For 10 crystals that contain phosphorus we compute the minimum direct gaps with r2SCAN+D3(BJ) in GPAW. The table gives the values. Before these calculations, we relax the crystal structures with PBE+D3(BJ). The mean atomic mass does not come from the calculations. It follows from the formula.

| crystal | structure | minimum direct gap (eV) | mean atomic mass (u) |
|---|---|---|---|
| GeP | C2/m | 0.53 | 51.8 |
| B2PN | P-6m2 | 0.58 | 16.7 |
| GePbAsP | R3m | 0.71 | 96.4 |
| CuSbPCl | P3m1 | 0.97 | 62.9 |
| SiPI | Ima2 | 1.02 | 62.0 |
| Al2PN | P-6m2 | 1.07 | 24.7 |
| GaB5P2N4 | Amm2 | 1.23 | 20.1 |
| SrPbPI | Pmm2 | 1.34 | 113.2 |
| Al2PCl | Pmn2_1 | 2.12 | 30.1 |
| BiPF10 | P-1 | 2.55 | 35.8 |

BiPF10 has the largest minimum direct gap in the table (2.55 eV), and GeP has the smallest minimum direct gap (0.53 eV). The minimum direct gap does not follow the mean atomic mass in any clear way across these crystals.